Volumes per atom of crystals of two elements

This table presents the volumes per atom of 8 crystals of two elements. The values were computed with revPBE using GPAW. The mean atomic mass is obtained from the formula, not from the computational results.

```
crystal    structure  volume per atom (Å³)  mean atomic mass (u)
CuO        CsCl type                   9.4                    40
SnS        CsCl type                  22.9                    75
InAs     zinc blende                  30.1                    95
BAs      zinc blende                  14.1                    43
AgBr       rock salt                  26.3                    94
BeS      zinc blende                  14.9                    21
CaCl2         rutile                  30.5                    37
LiHg       CsCl type                  19.9                   104
```

Within this set, the volume per atom does not follow the mean atomic mass in any recognizable way.